### Young's modulus, Debye temperature and volume per atom of crystals that contain platinum

The following values of the Young's modulus, Debye temperature and volume per atom refer to 18 crystals that contain platinum and were obtained from MACE-MPA-0 calculations performed with MACE 0.3.16.

| crystal | Young's modulus (GPa) | elastic Debye temperature (K) | volume per atom (Å³) |
|---|---|---|---|
| Ti3NiPt2Ge3 (I-4m2) | 143.74 | 321 | 17.164 |
| Pt6SiGe3 (C2/m) | 147.17 | 255 | 16.074 |
| ZrPt7Si8 (Pm) | 139.09 | 287 | 15.749 |
| Pt4Si3Ge (Pm) | 164.55 | 296 | 15.569 |
| CuPtMo6 (Pm-3) | 224.38 | 364 | 15.446 |
| ZrNi2PtSi4 (Pm) | 111.43 | 324 | 14.745 |
| Mn2GaPt (Pmmm) | 163.49 | 330 | 14.307 |
| CoPdPt (I4mm) | 231.16 | 344 | 14.195 |
| CoPtSiGe (Pmc2_1) | 198.22 | 371 | 14.177 |
| NiPtMo (Imm2) | 320.44 | 411 | 14.020 |
| NiPtRh6 (P-6m2) | 257.43 | 380 | 14.014 |
| TiCo3Pt3Mo (P-4m2) | 298.81 | 403 | 13.781 |
| CoPt3Si4 (I4mm) | 195.72 | 353 | 13.749 |
| Ni2Pd3PtSi3 (Amm2) | 161.64 | 347 | 13.404 |
| MnFeCoPt (P4mm) | 171.72 | 334 | 13.245 |
| Fe2CoPt (P4mm) | 206.05 | 366 | 12.903 |
| MnFe3Ni5Pt3 (Pmmm) | 240.47 | 396 | 12.770 |
| MnFeNi5Pt (Imma) | 258.22 | 451 | 11.998 |

With 17.164 Å³, Ti3NiPt2Ge3 shows the largest volume per atom of the set, while MnFeNi5Pt, with 11.998 Å³, shows the smallest. Taken as a whole, the data suggest that a larger volume per atom is usually accompanied by a lower Debye temperature.

An exception is CoPtSiGe compared with MnFeCoPt: its volume per atom is larger, 14.177 Å³ against 13.245 Å³, yet its Debye temperature, 371 K, is higher than the 334 K of MnFeCoPt. Separating the 4 crystals that contain iron from the others gives mean volume per atom values of 12.729 Å³ and 14.742 Å³ respectively.